Computed band gap and effective electron mass, crystals of space group I4/m that contain oxygen

Calculated band gap and effective electron mass for 10 crystals of space group I4/m that contain oxygen are tabulated here. Method: PBEsol, program: VASP 6.6.1.

| crystal | band gap (eV) | electron mass (mₑ) |
|---|---|---|
| Sr2ZnTeO6 | 1.7 | 0.35 |
| Ca2HfPbO6 | 2.3 | 0.41 |
| HfPbO3 | 2.3 | 0.38 |
| TaInPb2O6 | 2.2 | 0.30 |
| Ca2TaBiO6 | 2.4 | 0.66 |
| NbPb2BiO6 | 1.3 | 0.39 |
| LaLu2AlO6 | 1.9 | 0.34 |
| Zr4HfO10 | 3.4 | 0.79 |
| Sr2NbBiO6 | 2.1 | 0.57 |
| Lu2ScAlO6 | 3.6 | 0.93 |

The band gap spans 1.3 eV (NbPb2BiO6) to 3.6 eV (Lu2ScAlO6). Crystals with a larger band gap mostly have a larger effective electron mass. Not every pair follows this. For TaInPb2O6 the band gap is 2.2 eV, for NbPb2BiO6 it is 1.3 eV, yet the effective electron mass of TaInPb2O6, at 0.30 mₑ, is smaller than the 0.39 mₑ of NbPb2BiO6.

These calculations do not show whether all of these crystals can be made, and some exist only on paper.